## Results for crystals that contain germanium: Poisson's ratio, transverse speed of sound, formation energy and Young's modulus

Below are 15 crystals that contain germanium with their Poisson's ratio, transverse speed of sound, formation energy and Young's modulus, each calculated with PBEsol using the unnamed plane-wave code. The calculations leave open whether all of these crystals can be made, and some of them exist only on paper.

| crystal | Poisson's ratio | transverse speed of sound (km/s) | formation energy (eV/atom) | Young's modulus (GPa) |
|---|---|---|---|---|
| K2GeSnSb2 (P3m1) | 0.2522 | 1.88 | -0.2780 | 37.56 |
| VRuGe2 (Heusler) | 0.4163 | 1.91 | -0.1752 | 91.77 |
| Sc2Ge2Te4Se (Cm) | 0.2303 | 2.26 | -0.7429 | 71.28 |
| ThGeTe (I4/mmm) | 0.2613 | 2.30 | -1.0274 | 121.19 |
| Th2SiGeTe2 (P4/mmm) | 0.2526 | 2.40 | -0.9798 | 125.99 |
| AlGa3GeSb2Te (Cm) | 0.2572 | 2.42 | -0.1334 | 75.36 |
| Cu2GeTeS2 (Imm2) | 0.3154 | 2.44 | -0.2544 | 83.02 |
| MnCd2Re5Ge4 (Cmmm) | 0.2847 | 2.69 | 0.3363 | 221.74 |
| ZrPtGe2 (P4/nmm) | 0.2676 | 2.73 | -0.7136 | 200.05 |
| Si2Ge3Sn (Cmc2_1) | 0.2291 | 3.17 | 0.0392 | 114.87 |
| Si7Ge4Sn (Cm) | 0.2349 | 3.64 | 0.0560 | 125.23 |
| TiNiGe (half-Heusler) | 0.2618 | 3.66 | -0.7485 | 230.00 |
| W2SiGe3 (Amm2) | 0.1868 | 3.69 | -0.1174 | 378.29 |
| VMoGe4 (Cmme) | 0.1895 | 3.93 | -0.2386 | 305.71 |
| GeSnO4 (P-42_1m) | 0.2813 | 4.00 | -1.7066 | 269.34 |

VRuGe2 shows the highest Poisson's ratio in the table, at 0.4163, while W2SiGe3 shows the lowest Poisson's ratio, at 0.1868. No clear pattern connects the Poisson's ratios in this table with the transverse speeds of sound.